Computed mean nearest-neighbour distance and formation energy for crystals that contain lanthanum

For 17 crystals that contain lanthanum, the mean nearest-neighbour distance and formation energy given below were obtained from MACE-MPA-0 calculations carried out in MACE 0.3.16. Of the quantities in the table, the mean atomic mass alone is fixed by the formula and is not a calculated result.

```
crystal              mean atomic mass (u)  mean nearest-neighbour distance (Å)  formation energy (eV/atom)
LaMg2 (P6_3/mmc)                    62.51                                 3.31                        0.04
La2Mn3Ir3Ge4 (P2/m)                109.15                                 2.64                       -0.49
La3LuO6 (Pm)                        68.77                                 2.29                       -3.61
LaYO3 (P2_1/m)                      55.16                                 2.31                       -3.61
LaYBe3As4 (P-6m2)                   61.62                                 2.37                       -0.57
La5Sn3Cl (P6_3/mcm)                120.68                                 3.22                       -1.08
CaLaRu2O6 (Fm-3m)                   47.71                                 2.15                       -1.96
NaLaPb2O6 (I-42m)                   67.23                                 2.26                       -1.71
Sr2LaBiO6 (P4/mmm)                  61.91                                 2.36                       -2.29
La2O3 (Pbcn)                        65.16                                 2.38                       -3.56
La2HfTiO7 (Imma)                    56.02                                 2.10                       -3.61
KLaTiRuO6 (P4mm)                    42.29                                 2.10                       -2.53
LaGa3Cu (I4mm)                      82.33                                 2.61                       -0.57
LaZnPO (P4/nmm)                     62.82                                 2.43                       -1.97
La3Al4BiO12 (Im-3m)                 46.28                                 2.07                       -3.13
LaLuGa2O6 (P4/mmm)                  54.93                                 2.08                       -2.63
LaPd2As2 (I4/mmm)                  100.32                                 2.70                       -0.92
```

- Mean atomic mass and mean nearest-neighbour distance are positively correlated in this set: crystals whose mean atomic mass is higher mostly have a larger mean nearest-neighbour distance.
- One exception concerns La3LuO6 and LaMg2. The mean atomic mass is higher for La3LuO6 (68.77 u) than for LaMg2 (62.51 u), whereas the mean nearest-neighbour distance is smaller for La3LuO6 (2.29 Å) than for LaMg2 (3.31 Å).
- A further deviation concerns NaLaPb2O6. Its mean atomic mass is higher than that of LaYBe3As4 (67.23 u against 61.62 u), but its mean nearest-neighbour distance is nevertheless smaller, at 2.26 Å compared with 2.37 Å for LaYBe3As4.
- With 3.31 Å, LaMg2 has the largest mean nearest-neighbour distance of all entries, whereas the mean nearest-neighbour distance of La3Al4BiO12, 2.07 Å, is the smallest.
- A similar mean atomic mass does not imply a similar mean nearest-neighbour distance: LaMg2 and LaYBe3As4 agree closely in mean atomic mass (62.51 u and 61.62 u), yet their mean nearest-neighbour distances are 3.31 Å and 2.37 Å.

Calculations of this kind do not show whether all of these crystals can be made, and some of them exist only on paper.